**Calculated band gaps of crystals that contain gallium**

Below are band gaps for 9 crystals that contain gallium. These are calculated values, obtained with PBEsol in FLEUR MaX-R8.1. Relaxation of the structures was done earlier with LDA, not with the method used here. Unlike the other columns, the mean atomic mass follows directly from the formula.

\begin{tabular}{lrr}
\hline
crystal & mean atomic mass (u) & band gap (eV) \\
\hline
ZrGaIr4 (F-43m) & 154.97 & 0.000 \\
GaBSbP (P3m1) & 58.32 & 0.577 \\
GaInN2 (P-4m2) & 53.14 & 0.398 \\
GaInP2 (P-4m2) & 61.62 & 1.033 \\
AlGa2Sb3 (P3m1) & 88.62 & 0.372 \\
GaInAs2 (P-4m2) & 83.60 & 0.000 \\
La2ZnGaAg4 (R-3m) & 105.55 & 0.000 \\
Al5GaN6 (P31m) & 24.06 & 3.872 \\
GaInSb2 (P-4m2) & 107.02 & 0.000 \\
\hline
\end{tabular}

Down the group, with only one element changed, the band gap changes direction along the way: GaInN2 0.398 eV, GaInP2 1.033 eV, GaInAs2 0.000 eV, GaInSb2 0.000 eV. In most cases, the crystal with the larger band gap has the lower mean atomic mass. Compare GaInP2 with GaInN2. The band gap is 1.033 eV for GaInP2 and 0.398 eV for GaInN2. The mean atomic mass is 61.62 u for GaInP2 and 53.14 u for GaInN2, so GaInP2 has the higher mean atomic mass despite its larger band gap.